For 21 point defects in crystals that contain oxygen, the table gives the maximum gap near the Fermi level and distance to the site's neighbours. These values come from calculations with PBEsol, carried out in the unnamed plane-wave code.

```json
[
  {"crystal": "GeO2", "crystal structure": "rutile", "defect": "Te-doped, cell of 24 atoms", "max. gap near the Fermi level (eV)": 0.6, "mean distance to neighbours (Å)": 2.0955},
  {"crystal": "Al4SnO8", "crystal structure": "C2/m", "defect": "N-doped, cell of 39 atoms", "max. gap near the Fermi level (eV)": 2.7, "mean distance to neighbours (Å)": 1.9870},
  {"crystal": "Zr3TiO8", "crystal structure": "P-43m", "defect": "Bi-doped, cell of 48 atoms", "max. gap near the Fermi level (eV)": 1.5, "mean distance to neighbours (Å)": 2.1011},
  {"crystal": "BeO", "crystal structure": "P4_2/mnm", "defect": "Au-doped, cell of 64 atoms", "max. gap near the Fermi level (eV)": 3.7, "mean distance to neighbours (Å)": 2.0890},
  {"crystal": "LuTa2InO8", "crystal structure": "P2", "defect": "Zr-doped, cell of 48 atoms", "max. gap near the Fermi level (eV)": 3.5, "mean distance to neighbours (Å)": 2.1188},
  {"crystal": "ZnAlNO", "crystal structure": "Pmc2_1", "defect": "As-doped, cell of 32 atoms", "max. gap near the Fermi level (eV)": 0.6, "mean distance to neighbours (Å)": 2.3197},
  {"crystal": "Nb2O5", "crystal structure": "C2/c", "defect": "8.33% V", "max. gap near the Fermi level (eV)": 2.2, "mean distance to neighbours (Å)": 1.9229},
  {"crystal": "GaBO3", "crystal structure": "R-3c", "defect": "Sn-doped, cell of 40 atoms", "max. gap near the Fermi level (eV)": 2.8, "mean distance to neighbours (Å)": 2.1922},
  {"crystal": "Sc6TeO12", "crystal structure": "R-3", "defect": "Y-doped, cell of 38 atoms", "max. gap near the Fermi level (eV)": 3.5, "mean distance to neighbours (Å)": 2.2372},
  {"crystal": "SbO2", "crystal structure": "C2/c", "defect": "Ge-doped, cell of 36 atoms", "max. gap near the Fermi level (eV)": 1.1, "mean distance to neighbours (Å)": 1.9417},
  {"crystal": "ZnO", "crystal structure": "zinc blende", "defect": "6.25% Pb", "max. gap near the Fermi level (eV)": 1.3, "mean distance to neighbours (Å)": 2.3035},
  {"crystal": "Y2O3", "crystal structure": "P-3m1", "defect": "P-doped, cell of 45 atoms", "max. gap near the Fermi level (eV)": 2.5, "mean distance to neighbours (Å)": 2.7019},
  {"crystal": "MgO2", "crystal structure": "Pa-3", "defect": "Na-doped, cell of 48 atoms", "max. gap near the Fermi level (eV)": 3.8, "mean distance to neighbours (Å)": 2.2637},
  {"crystal": "Na2MoO4", "crystal structure": "spinel", "defect": "W-doped, cell of 28 atoms", "max. gap near the Fermi level (eV)": 4.5, "mean distance to neighbours (Å)": 1.7873},
  {"crystal": "BaSnO3", "crystal structure": "cubic perovskite", "defect": "16.7% S", "max. gap near the Fermi level (eV)": 0.6, "mean distance to neighbours (Å)": 2.4631},
  {"crystal": "RbCOF3", "crystal structure": "P2_1/c", "defect": "12.5% Ca", "max. gap near the Fermi level (eV)": 5.9, "mean distance to neighbours (Å)": 3.0277},
  {"crystal": "ZnH2O2", "crystal structure": "–", "defect": "Ni-doped, sheet, cell of 45 atoms", "max. gap near the Fermi level (eV)": 1.2, "mean distance to neighbours (Å)": 2.0532},
  {"crystal": "ZrHfTi2O8", "crystal structure": "Cm", "defect": "V-doped, cell of 36 atoms", "max. gap near the Fermi level (eV)": 2.2, "mean distance to neighbours (Å)": 1.9382},
  {"crystal": "HfO2", "crystal structure": "Pca2_1", "defect": "25% Y", "max. gap near the Fermi level (eV)": 4.3, "mean distance to neighbours (Å)": 2.2844},
  {"crystal": "LiO", "crystal structure": "P6_3/mmc", "defect": "Mg-doped, cell of 32 atoms", "max. gap near the Fermi level (eV)": 1.4, "mean distance to neighbours (Å)": 2.0101},
  {"crystal": "ZrHf3O8", "crystal structure": "P-4m2", "defect": "16.7% Si", "max. gap near the Fermi level (eV)": 4.3, "mean distance to neighbours (Å)": 1.6778}
]
```

Knowing the distance to the site's neighbours of a crystal in this table tells us little about its maximum gap near the Fermi level. A close match in distance to the site's neighbours does not guarantee one in maximum gap near the Fermi level. Te-doped GeO2 and Au-doped BeO, at 2.0955 Å and 2.0890 Å, have maximum gaps near the Fermi level of 0.6 eV and 3.7 eV. Among the crystals, 3 contain zinc. Their mean maximum gap near the Fermi level is 1.0 eV, whereas that of the others is 2.8 eV.